The values in the table below are the formation energy and net spin moment per atom outside the frozen 4f shells of 15 crystals that contain oxygen, calculated with PBE+U using VASP. The column with the mean atomic mass needs no calculation, as it is fixed by the formula.

| crystal | formation energy (eV/atom) | net moment per atom, without frozen 4f (μB) | mean atomic mass (u) |
|---|---|---|---|
| EuTm2O4 (Pnma) | -3.799 | 1.000 | 79.12 |
| Sr3DyMn2O8 (Amm2) | -2.875 | 0.500 | 47.37 |
| LiNdCr2O6 (Pmc2_1) | -2.510 | 0.400 | 35.12 |
| SmCrTeO6 (P-31c) | -2.527 | 0.333 | 47.33 |
| TbCrTeO6 (P-31c) | -2.543 | 0.333 | 48.28 |
| LiDyCrO4 (Pmmn) | -2.773 | 0.286 | 40.78 |
| PrFe4Co3O12 (Im-3) | -1.771 | 0.200 | 36.65 |
| BaNdFe2O5 (Pmma) | -2.579 | 0.111 | 52.58 |
| DyCo3Ni4O12 (Im-3) | -1.437 | 0.100 | 38.30 |
| Rb3HoV2O8 (P-3m1) | -2.730 | 0.000 | 46.52 |
| DyFeO3 (Pnma) | -2.898 | 0.000 | 53.27 |
| BaErMn2O5 (P4/nmm) | -2.827 | 0.000 | 54.94 |
| HoV2InO8 (P4/nnc) | -2.605 | 0.000 | 42.47 |
| TbCoO3 (Pnma) | -2.645 | 0.000 | 53.17 |
| PrCrO3 (Pnma) | -3.131 | 0.000 | 48.18 |

Between the net spin moment per atom outside the frozen 4f shells and the mean atomic mass I can see no clear relation in this table.